SIESTA 5.4.2 was used with PBE to calculate the volume per atom and density of the 14 crystals of space group Pmm2 that contain phosphorus tabulated below. Please note that the mean atomic mass is fixed by the formula alone and is not one of the calculated quantities.

<table>
<tr><th>crystal</th><th>volume per atom (Å³)</th><th>density (g/cm³)</th><th>mean atomic mass (u)</th></tr>
<tr><td>BP2N</td><td>10.834</td><td>3.32</td><td>22</td></tr>
<tr><td>Ga4AsPN2</td><td>16.850</td><td>5.09</td><td>52</td></tr>
<tr><td>Cu3BiP</td><td>18.636</td><td>7.67</td><td>86</td></tr>
<tr><td>Pd3AsP</td><td>18.774</td><td>7.52</td><td>85</td></tr>
<tr><td>AlInAsP</td><td>25.235</td><td>4.07</td><td>62</td></tr>
<tr><td>Al2SbP</td><td>25.484</td><td>3.37</td><td>52</td></tr>
<tr><td>Al6Sb3AsP2</td><td>26.017</td><td>3.53</td><td>55</td></tr>
<tr><td>AlTlAsP</td><td>26.064</td><td>5.37</td><td>84</td></tr>
<tr><td>AlSbAsP</td><td>26.674</td><td>3.96</td><td>64</td></tr>
<tr><td>AlInSbP</td><td>28.209</td><td>4.33</td><td>74</td></tr>
<tr><td>AlInBiP</td><td>29.657</td><td>5.34</td><td>95</td></tr>
<tr><td>In4SbAs2P</td><td>30.671</td><td>5.16</td><td>95</td></tr>
<tr><td>Ga2In2Sb3P</td><td>30.942</td><td>5.13</td><td>96</td></tr>
<tr><td>Al2In2Bi3P</td><td>33.097</td><td>5.90</td><td>118</td></tr>
</table>

Crystals with a higher mean atomic mass generally also have a higher density, although the pattern is not without exceptions. One counter-example is Ga2In2Sb3P, whose mean atomic mass of 96 u is higher than the 85 u of Pd3AsP. Even so, its density is lower, at 5.13 g/cm³ compared with 7.52 g/cm³.

Density is mean atomic mass over volume per atom, so the lower density of Ga2In2Sb3P comes from the extra room its atoms take up (30.942 Å³, against 18.774 Å³ for Pd3AsP), even though they are heavier. Along AlInAsP 4.07 g/cm³, AlInSbP 4.33 g/cm³, AlInBiP 5.34 g/cm³, where one element is swapped for its heavier group neighbour at each step, the density rises steadily. The 3 crystals that contain bismuth have a mean density of 6.30 g/cm³. For the remaining entries the mean is 4.62 g/cm³. Pd3AsP (85 u) and AlTlAsP (84 u) are almost matched in mean atomic mass, yet their density differs noticeably, at 7.52 g/cm³ and 5.37 g/cm³ respectively.